Using PBEsol as implemented in SIESTA, we computed the product of resistivity and mean free path and mean nearest-neighbour distance of 10 crystals of two elements. The table below summarizes these values.

```
crystal  structure  resistivity × mean free path (×10⁻¹⁶ Ω m²)  mean nearest-neighbour distance (Å)
K3Li         Fm-3m                                       23.97                               4.0860
KLi3         Fm-3m                                       14.58                               3.4839
CaPb        P4/mmm                                       14.09                               3.3937
LaSb     rock salt                                       81.25                               3.2289
AgAu        P4/mmm                                        9.11                               2.8754
MgAg     CsCl type                                        9.07                               2.8507
TiAl       WC type                                        7.82                               2.8413
ScP2        P6/mmm                                        7.59                               2.5251
ScB2        P6/mmm                                        9.71                               2.0433
ScC2        P6/mmm                                        7.03                               1.8857
```

In general, the mean nearest-neighbour distance is larger where the product of resistivity and mean free path is larger, although the trend is not strict. Compare LaSb with KLi3. The product of resistivity and mean free path is larger for LaSb (81.25 ×10⁻¹⁶ Ω m² against 14.58 ×10⁻¹⁶ Ω m²), but the mean nearest-neighbour distance of LaSb is smaller (3.2289 Å against 3.4839 Å).